I ran r2SCAN calculations in the unnamed code for 11 hydrogen interstitials, and the table gives their maximum shift of a host atom, defect formation energy and density of states near the Fermi level.

| crystal | crystal structure | defect | max. shift of a host atom (Å) | defect formation energy (eV) | DOS within 0.4 eV of the Fermi level (states/eV per atom) |
|---|---|---|---|---|---|
| Ga3In5Ir4 | P-43m | H interstitial, cell of 49 atoms | 0.147 | 0.3 | 0.443 |
| NiSi | P2_13 | H interstitial, cell of 33 atoms | 0.097 | 1.7 | 0.340 |
| SiSn | Ama2 | H interstitial, cell of 49 atoms | 0.339 | 0.4 | 0.332 |
| Hf2AlN | P6_3/mmc | H interstitial, cell of 33 atoms | 0.110 | −0.1 | 0.321 |
| ZrN | rock salt | H interstitial, cell of 33 atoms | 0.141 | 1.4 | 0.300 |
| TaNb2C3 | P2/m | H interstitial, cell of 25 atoms | 0.158 | 1.8 | 0.293 |
| Ti2CN | Pmmn | H interstitial, cell of 33 atoms | 0.120 | 1.6 | 0.290 |
| TaW2Mo2C5 | P3m1 | H interstitial, cell of 41 atoms | 0.041 | −0.1 | 0.254 |
| In4Te3O3 | Cm | H interstitial, cell of 31 atoms | 0.513 | 0.3 | 0.181 |
| ScN | rock salt | H interstitial, cell of 33 atoms | 0.125 | 1.1 | 0.069 |
| Si5GeC4 | Imm2 | H interstitial, cell of 31 atoms | 0.160 | 0.6 | 0.048 |

There is no clear trend linking the maximum shift of a host atom to the density of states near the Fermi level in these results. The maximum shift of a host atom hardly differs between the H interstitial in TaNb2C3 (0.158 Å) and the H interstitial in Si5GeC4 (0.160 Å), while the density of states near the Fermi level does: 0.293 states/eV per atom against 0.048 states/eV per atom.

For the neutral defects listed, the energies are given for atoms exchanged with the pure elements.